Bulk modulus, elastic constant C44 and elastic constant C33 of crystals that contain carbon

Below, the table shows the bulk modulus, elastic constant C44 and elastic constant C33 of 9 crystals that contain carbon, as we calculate them with PET-OMat-S in UPET 0.3.1. The calculations leave open whether each crystal can be made. Some of them are known only on paper.

```
crystal              bulk modulus (GPa)  C44 (GPa)  C33 (GPa)
Co6GeSnC2 (P4/mmm)                207.6       29.3        322
ScFe5Sn2C2 (I4/mmm)                75.0       35.0        194
HfTiC2 (P4/mmm)                   233.1      145.6        479
Ta5Al2C3 (R-3m)                   204.7      149.9        329
TaNbCN (P-6)                      274.7      155.8        599
ZrVC2 (P-6m2)                     189.8      129.4        452
Hf6TaC4N3 (R3m)                   249.8      179.6        445
HfTa2C3 (P-3m1)                   281.1      219.0        493
Cr2Mo2CN3 (P3m1)                  312.9      214.8        737
```

As a rule, the table shows a higher elastic constant C33 for crystals whose bulk modulus is higher. The trend breaks for Co6GeSnC2 and ZrVC2. Although the bulk modulus of Co6GeSnC2 is higher (207.6 GPa, compared with 189.8 GPa for ZrVC2), the elastic constant C33 of Co6GeSnC2 is lower (322 GPa, compared with 452 GPa). The elastic constant C33 ranges from 194 GPa for ScFe5Sn2C2 up to 737 GPa for Cr2Mo2CN3.